Calculated density of states near the Fermi level, volume per atom and density across crystals of space group I4/mmm

For 8 crystals of space group I4/mmm, the density of states near the Fermi level, volume per atom and density listed here were calculated with WC, using SIESTA 5.4.2. Mean atomic masses are taken from the formula rather than from the calculations.

| crystal | DOS within 0.2 eV of the Fermi level (states/eV per atom) | volume per atom (Å³) | density (g/cm³) | mean atomic mass (u) |
|---|---|---|---|---|
| AgPt3 | 1.313 | 15.50 | 18.56 | 173.28 |
| HfCu2 | 0.489 | 14.48 | 11.68 | 101.86 |
| RhRu4 | 1.056 | 13.61 | 12.38 | 101.44 |
| BaRh2As2 | 0.682 | 20.96 | 7.81 | 98.60 |
| CoGe2 | 0.622 | 14.07 | 8.03 | 68.06 |
| Cu5Br4F | 0.058 | 18.34 | 5.94 | 65.63 |
| MgCu2 | 0.306 | 13.69 | 6.12 | 50.47 |
| NbAl3 | 0.132 | 15.73 | 4.59 | 43.46 |

With 1.313 states/eV per atom, AgPt3 has the highest density of states near the Fermi level in the table, and Cu5Br4F has the lowest, at 0.058 states/eV per atom. Crystals with a higher density mostly have a higher density of states near the Fermi level as well. Against this tendency, HfCu2 has a higher density than BaRh2As2 (11.68 g/cm³ against 7.81 g/cm³) but a lower density of states near the Fermi level (0.489 states/eV per atom against 0.682 states/eV per atom). Splitting the table, the 3 crystals that contain copper average 0.284 states/eV per atom in density of states near the Fermi level, and the rest 0.761 states/eV per atom.